### Calculated isotopically pure lattice thermal conductivity at 300 K, elastic constant C13 and elastic constant C33 of crystals that contain sodium

Below are the isotopically pure lattice thermal conductivity at 300 K, elastic constant C13 and elastic constant C33 of 12 crystals that contain sodium, all calculated in Quantum ESPRESSO 7.5 at the PBEsol level.

```
crystal  structure  lattice thermal conductivity at 300 K, single isotopes (W/(m K))  C13 (GPa)  C33 (GPa)
NaMgAs      P4/nmm                                                              2.36      19.82         66
NaZnAs      P4/nmm                                                              2.63      21.66         69
NaZnP       P4/nmm                                                              3.45      25.13         81
Na2HgO2     I4/mmm                                                              5.20      23.16        172
NaTlO2        R-3m                                                              5.20      44.64        116
NaNbSe2   P6_3/mmc                                                              9.02      35.97        114
NaInO2        R-3m                                                              9.81      45.08        147
NaBO2        I-42d                                                             10.13     106.93        188
NaScO2        R-3m                                                             11.69      40.93        178
NaNbS2    P6_3/mmc                                                             13.97      39.44        144
NaNbO2    P6_3/mmc                                                             30.77      34.87        299
NaCoO2        R-3m                                                             36.11      79.20        232
```

The isotopically pure lattice thermal conductivity at 300 K ranges from 2.36 W/(m K) for NaMgAs to 36.11 W/(m K) for NaCoO2. Crystals with a higher isotopically pure lattice thermal conductivity at 300 K mostly have a higher elastic constant C33 as well. Compare NaNbS2 and Na2HgO2: the isotopically pure lattice thermal conductivity at 300 K is 13.97 W/(m K) against 5.20 W/(m K), so higher for NaNbS2, but the elastic constant C33 of NaNbS2, 144 GPa, is lower than the 172 GPa of Na2HgO2.